### Calculated net spin moment per atom, mean nearest-neighbour distance and density of states at the Fermi level of crystals of four elements

We calculated the net spin moment per atom, mean nearest-neighbour distance and density of states at the Fermi level of 11 crystals of four elements with PBE, using VASP. The results are collected in the table.

| crystal | structure | net moment per atom (μB) | mean nearest-neighbour distance (Å) | DOS at the Fermi level (states/eV per atom) |
|---|---|---|---|---|
| MgMnGe2N4 | Cm | 0.620 | 1.90 | 0.12 |
| SrCaRuO4 | I4mm | 0.038 | 2.09 | 0.49 |
| TiRuPb2O6 | I4/m | 0.200 | 2.13 | 0.26 |
| BaCaRuO4 | I4mm | 0.124 | 2.15 | 0.53 |
| LaY2TiO6 | P3m1 | 0.100 | 2.24 | 0.25 |
| Mn3Co3AsP2 | P-62m | 1.025 | 2.31 | 0.50 |
| AlInFe2Cu2 | P-6m2 | 0.760 | 2.45 | 0.99 |
| GaInCo2Cu2 | P-6m2 | 0.326 | 2.45 | 0.56 |
| Zn2FeRu3Si2 | I4mm | 0.273 | 2.51 | 0.82 |
| Zn2FeRu3Ge2 | I4mm | 0.304 | 2.57 | 0.84 |
| MnCo4Pd2Pt | Pmmm | 1.440 | 2.63 | 1.21 |

There is a tendency for the mean nearest-neighbour distance to be larger when the density of states at the Fermi level is higher. One exception is SrCaRuO4. Its density of states at the Fermi level is higher than that of LaY2TiO6 (0.49 states/eV per atom against 0.25 states/eV per atom), and still its mean nearest-neighbour distance, at 2.09 Å, is smaller than that of LaY2TiO6, at 2.24 Å. Whether each of these crystals can be made is not something these calculations answer. Some of them exist only on paper.